Calculated values of density and lattice parameter a for 10 crystals of space group Pa-3 that contain selenium follow. Method: PBEsol, program: GPAW.

```
crystal  density (g/cm³)  a (Å)
PtSe2               10.1   6.14
RhSe2                8.0   6.00
IrSe2               10.7   6.01
ZnSe2                6.1   6.24
CuSe2                6.6   6.06
CdSe2                6.3   6.60
PdSe2                7.5   6.16
HgSe2                7.9   6.71
RuSe2                8.3   5.92
OsSe2               11.1   5.93
```

- The lattice parameter a is largest for HgSe2 at 6.71 Å and smallest for RuSe2 at 5.92 Å.
- The lattice parameter a and the density tend to move in opposite directions across the table.
- Compare PtSe2 with RhSe2: lattice parameter a 6.14 Å and 6.00 Å, density 10.1 g/cm³ and 8.0 g/cm³. Here the larger lattice parameter a comes with the higher density.
- ZnSe2 6.24 Å, CdSe2 6.60 Å, HgSe2 6.71 Å. The lattice parameter a increases at every step down the group.